Listed below are 12 fluorine-doped crystals with their distance to the site's neighbours, substitution energy, change in volume per atom and maximum gap near the Fermi level. All values were calculated with PBEsol, using VASP 6.6.1.

| crystal | crystal structure | defect | mean distance to neighbours (Å) | substitution energy (eV) | change in volume (%) | max. gap near the Fermi level (eV) |
|---|---|---|---|---|---|---|
| Al2SiO5 | Pnma | F-doped, cell of 32 atoms | 1.7792 | 3.648 | 2.559 | 4.49 |
| ScAlIn2O6 | P-6m2 | F-doped, cell of 30 atoms | 1.9066 | 0.553 | 1.713 | 1.97 |
| SiO2 | rutile | F-doped, cell of 24 atoms | 1.9692 | 4.553 | 4.512 | 4.22 |
| TiSi3O8 | Immm | F-doped, cell of 36 atoms | 1.9887 | 0.515 | 0.584 | 1.90 |
| Li3ClO | Pm-3m | F-doped, cell of 40 atoms | 2.0502 | 1.894 | 3.321 | 4.47 |
| GaInO3 | R32 | F-doped, cell of 40 atoms | 2.1426 | 0.163 | 1.734 | 1.35 |
| ZrO2 | P2_1/c | F-doped, cell of 24 atoms | 2.2002 | 1.055 | 0.701 | 3.61 |
| Sr2PdO3 | Immm | F-doped, cell of 30 atoms | 2.2339 | −1.097 | 1.007 | 0.22 |
| BaSr2Hf3O9 | P4/mmm | F-doped, cell of 30 atoms | 2.2391 | 1.425 | 0.657 | 3.67 |
| MgZnCdO3 | P3m1 | F-doped, cell of 24 atoms | 2.3348 | −0.031 | 2.080 | 0.67 |
| Li6BrCl5 | P2/m | F-doped, cell of 24 atoms | 2.4243 | −1.519 | −2.162 | 4.70 |
| Hf2SN2 | P6_3/mmc | F-doped, cell of 30 atoms | 2.9439 | −0.863 | −0.050 | 0.96 |

The change in volume per atom ranges from −2.162 % for F-doped Li6BrCl5 to 4.512 % for F-doped SiO2. On the whole, the substitution energy is higher where the change in volume per atom is larger. F-doped MgZnCdO3 and F-doped BaSr2Hf3O9 are an exception. The change in volume per atom of F-doped MgZnCdO3, 2.080 %, exceeds that of F-doped BaSr2Hf3O9, 0.657 %, yet the substitution energy of F-doped MgZnCdO3 is lower: −0.031 eV against 1.425 eV.